Computed degree of spin polarisation near the Fermi level, maximum atomic spin moment and mean nearest-neighbour distance for crystals of space group P-6m2

Below are 7 crystals of space group P-6m2. Their degree of spin polarisation near the Fermi level, maximum atomic spin moment and mean nearest-neighbour distance were calculated with PBE+D3(BJ). The program was VASP. The column with the mean atomic mass needs no calculation. The formula determines it.

| crystal | degree of spin polarisation (%) | max. spin moment of an atom (μB) | mean atomic mass (u) | mean nearest-neighbour distance (Å) |
|---|---|---|---|---|
| TaFeS4 | 16.0 | 1.502 | 60.84 | 2.37 |
| VSnTe2S2 | 17.6 | 0.874 | 81.50 | 2.66 |
| TiReTe2S2 | 25.7 | 0.394 | 92.23 | 2.57 |
| NbVSe2S2 | 28.2 | 0.742 | 60.99 | 2.48 |
| NbMnS4 | 29.9 | 1.272 | 46.01 | 2.37 |
| VAlSe2O2 | 32.5 | 0.389 | 44.64 | 2.36 |
| TiReSe2S2 | 51.0 | 0.351 | 76.02 | 2.47 |

The mean nearest-neighbour distance ranges from 2.36 Å for VAlSe2O2 to 2.66 Å for VSnTe2S2. Crystals with a larger mean nearest-neighbour distance mostly have a higher mean atomic mass as well. The tendency does not hold for VSnTe2S2 and TiReTe2S2. The mean nearest-neighbour distance of VSnTe2S2 is 2.66 Å, that of TiReTe2S2 is 2.57 Å. The mean atomic mass of VSnTe2S2 is 81.50 u, that of TiReTe2S2 is 92.23 u, so it is lower for VSnTe2S2.